The table below gives calculated surface energy and mean nearest-neighbour distance for 14 films with (001) faces, obtained with PET-OMat-S+D3(BJ) as implemented in UPET.

```
crystal	crystal structure	film	surface energy (J/m²)	mean nearest-neighbour distance (Å)
FeSi(001)	P2_13	6.6 Å	3.00	2.2932
Sc2AlN3(001)	Immm	4.6 Å	3.36	2.0738
Zn2CuAs2O8(001)	P-1	18.8 Å	0.46	1.7728
MgO(001)	rock salt	10.5 Å	1.37	2.1040
WMo2Si6(001)	C222	6.6 Å	2.52	2.5331
CoIrSi2(001)	P2_1	9.3 Å	2.22	2.3443
YP5(001)	P2_1/m	10.3 Å	1.60	2.2793
Na3PS4(001)	I-43m	13.8 Å	0.48	2.3357
Ga2AsP(001)	C2/m	13.4 Å	1.00	2.3971
ZrHfO4(001)	P2_1	5.3 Å	2.41	1.9861
InAs(001)	Pa-3	11.1 Å	0.60	2.6181
Al2Ru(001)	Fddd	11.0 Å	2.19	2.5414
Ag2Te(001)	P2_1/c	15.2 Å	0.74	2.7908
NaF(001)	rock salt	11.4 Å	0.52	2.3113
```

Within this table, surface energy and mean nearest-neighbour distance show no clear relationship.